Here are the calculated distance to the site's neighbours and density of states near the Fermi level of 10 point defects in crystals that contain calcium. Method: PBEsol, run in VASP 6.6.1.

| crystal | crystal structure | defect | mean distance to neighbours (Å) | DOS within 0.4 eV of the Fermi level (states/eV per atom) |
|---|---|---|---|---|
| Ca2SnPCl3 | P4/mmm | Si-doped, cell of 28 atoms | 2.84 | 0.102 |
| CaCdPb | P-62m | 16.7% Sc | 3.56 | 0.308 |
| CaCdAu2 | Heusler | Zn-doped, cell of 32 atoms | 2.99 | 0.372 |
| Ba2CaOsO6 | Fm-3m | Sr-doped, cell of 40 atoms | 2.91 | 0.423 |
| CaPdPb | P-62m | 16.7% Au | 3.00 | 0.456 |
| CaPd2Ge2 | I4/mmm | Hf-doped, cell of 25 atoms | 3.23 | 0.525 |
| CaNi2Si | P6_3/mmc | Cu-doped, cell of 32 atoms | 2.40 | 0.532 |
| CaPd2 | cubic Laves | 12.5% Hf | 3.13 | 0.555 |
| CaGa | Cmcm | 25% Sn | 2.75 | 0.558 |
| Sr3Ca3Hg4 | Amm2 | 25% Al | 3.31 | 0.916 |

CaCdPb with 16.7% Sc has the largest distance to the site's neighbours, at 3.56 Å. Cu-doped CaNi2Si has the smallest distance to the site's neighbours, at 2.40 Å. Knowing the density of states near the Fermi level of a crystal here does not tell much about its distance to the site's neighbours. The density of states near the Fermi level of Hf-doped CaPd2Ge2 is 0.525 states/eV per atom, close to the 0.532 states/eV per atom of Cu-doped CaNi2Si. Yet the distance to the site's neighbours is 3.23 Å for Hf-doped CaPd2Ge2 and 2.40 Å for Cu-doped CaNi2Si.